Each row is one of 9 crystals that contain scandium. The columns give the minimum direct gap and minimum optical phonon frequency. These are calculated values (PBE, CP2K).

\begin{tabular}{lrrr}
\hline
crystal & structure & minimum direct gap (eV) & min. optical phonon at Γ (cm⁻¹) \\
\hline
ScInS3 & P6\_3/mmc & 0.90 & 41 \\
Sc2AlInN4 & I4/mmm & 0.93 & -145 \\
ScInPN & P3m1 & 0.94 & 91 \\
Ba3Sc2S6 & I4/mmm & 1.16 & 44 \\
RbCaScN2 & P-4m2 & 1.19 & -55 \\
ScInN2 & P-4m2 & 1.81 & 159 \\
RbScZnN2 & P-4m2 & 1.86 & 53 \\
LiScS2 & R-3m & 2.43 & 181 \\
NaScF4 & R-3m & 6.12 & 120 \\
\hline
\end{tabular}

Compare the minimum optical phonon frequency and minimum direct gap columns. Mostly, where the minimum optical phonon frequency is higher, the minimum direct gap is larger too. The trend is not strict. For ScInPN the minimum optical phonon frequency is 91 cm⁻¹, for RbCaScN2 it is −55 cm⁻¹. So ScInPN has the higher minimum optical phonon frequency. But the minimum direct gap of ScInPN (0.94 eV) is smaller than that of RbCaScN2 (1.19 eV). The minimum direct gap spans from 0.90 eV for ScInS3 to 6.12 eV for NaScF4. Check the table for negative frequencies. Each one is an imaginary frequency. When you find one, the structure is not stable in this form.